# Comparing band gap and ionisation energy in sheets that contain antimony

Each row of the table is one of 12 sheets that contain antimony, and the columns give the band gap and ionisation energy. These numbers were not measured but calculated, with HSEsol in VASP. The crystal structures used here were relaxed beforehand with a different method, PBE.

| crystal | band gap (eV) | ionisation energy (eV) |
|---|---|---|
| BiSbBr6 | 3.220 | 7.52 |
| BiSbI6 | 2.873 | 6.91 |
| BiSb3Te2Se2S2 | 1.333 | 6.21 |
| BiSb3Te2Se4 | 1.202 | 6.04 |
| Sc2Sb2Te3SeS2 | 1.193 | 5.70 |
| ScSb3Te6 | 1.151 | 5.55 |
| Sc3SbTe6 | 1.091 | 5.97 |
| MnBiSbTe4 | 1.039 | 5.09 |
| Sb2Te2S | 1.033 | 5.38 |
| Ge2Sb2S5 | 0.969 | 5.89 |
| Bi2Sb2Te3SeS2 | 0.943 | 5.76 |
| BSb | 0.617 | 4.83 |

In this table, a larger band gap mostly comes with a higher ionisation energy. We should read this as a tendency, since not every pair of crystals follows it. We can see an exception when we compare ScSb3Te6 with Ge2Sb2S5. ScSb3Te6 has the larger band gap (1.151 eV against 0.969 eV), and yet its ionisation energy of 5.55 eV is lower than the 5.89 eV of Ge2Sb2S5.